The mean nearest-neighbour distance and lattice parameter b of crystals of space group P-1 that contain chlorine

What follows is a table of mean nearest-neighbour distance and lattice parameter b for 11 crystals of space group P-1 that contain chlorine, all of it calculated with MACE-MPA-0+D3(BJ) in MACE 0.3.16.

```
crystal      mean nearest-neighbour distance (Å)  b (Å)
Mg2BrCl3                                    2.53  7.076
TeH5C9ClO                                   1.30  9.303
Mg2ZnCdCl8                                  2.50  7.326
Cd3Br4Cl2                                   2.72  6.842
H5C9SClO                                    1.28  8.865
ZrHfCl8                                     2.39  7.465
SbI3Cl8                                     2.45  7.226
ZrTiCl8                                     2.33  7.438
H5SeC9ClO                                   1.28  8.952
Re3S4Cl                                     2.38  6.417
P2H2C9S2Cl2                                 1.45  8.691
```

Crystals with a larger lattice parameter b mostly turn out to have a smaller mean nearest-neighbour distance. The tendency does not hold for Mg2ZnCdCl8 compared with Re3S4Cl. Although the lattice parameter b of Mg2ZnCdCl8 is larger (7.326 Å against 6.417 Å), its mean nearest-neighbour distance, 2.50 Å, is larger than the 2.38 Å of Re3S4Cl.